This table covers 8 crystals that contain sulfur. Their electronic permittivity and density were obtained from calculations with PBEsol in VASP.

| crystal | structure | electronic relative permittivity | density (g/cm³) |
|---|---|---|---|
| Rb2Pt3S4 | Fmmm | 6.436 | 6.6 |
| TiAg4S4 | I-42m | 8.193 | 5.4 |
| Na2PtS2 | Immm | 6.636 | 5.1 |
| BeCd3SeS3 | R3m | 6.459 | 4.7 |
| Mg2Zn2Se3S | P3m1 | 5.706 | 4.0 |
| HfTiS4 | I-4 | 6.340 | 3.8 |
| Mg3TeSeS | P3m1 | 4.949 | 3.2 |
| Ca2MgS3 | P-3m1 | 5.366 | 2.7 |

Rb2Pt3S4 shows the highest density in the table (6.6 g/cm³), while Ca2MgS3 shows the lowest density (2.7 g/cm³). A higher density tends to go with a higher electronic permittivity, although not in every case. Take Rb2Pt3S4 and Na2PtS2. The density of Rb2Pt3S4 is higher, 6.6 g/cm³ against 5.1 g/cm³, but its electronic permittivity, 6.436, is lower than that of Na2PtS2, 6.636. A mean density of 3.3 g/cm³ applies to the 3 crystals that contain magnesium, while the rest average 5.1 g/cm³.